In the table I have put together the surface energy and mean nearest-neighbour distance of 12 films with (0001) faces. I calculated every value myself in MACE 0.3.16 at the MACE-MPA-0 level.

| crystal | crystal structure | film | surface energy (J/m²) | mean nearest-neighbour distance (Å) |
|---|---|---|---|---|
| TaGe2(0001) | P6_222 | 9.0 Å | 1.5 | 2.671 |
| Mg3Cd(0001) | P6_3/mmc | 7.7 Å | 0.6 | 3.139 |
| Ti(0001) | P6/mmm | 4.7 Å | 2.3 | 2.584 |
| Ga2O3(0001) | R-3c | 9.1 Å | 1.0 | 1.894 |
| LiTaO3(0001) | R-3 | 14.5 Å | 0.3 | 1.955 |
| Ta2Co9W(0001) | R-3m | 18.4 Å | 2.6 | 2.500 |
| Al2O3(0001) | R-3c | 13.1 Å | 1.5 | 1.824 |
| MoPb2(0001) | P6_222 | 7.6 Å | 0.5 | 2.967 |
| Rh2O3(0001) | R-3c | 9.4 Å | 0.8 | 1.970 |
| Ru(0001) | hcp | 4.3 Å | 2.5 | 2.579 |
| GaRu3(0001) | P6_3/mmc | 8.6 Å | 2.0 | 2.643 |
| MoSiSn(0001) | P3_212 | 9.3 Å | 0.8 | 2.622 |

I also checked whether the mean nearest-neighbour distance depends on the surface energy, but the values in the table show no clear link.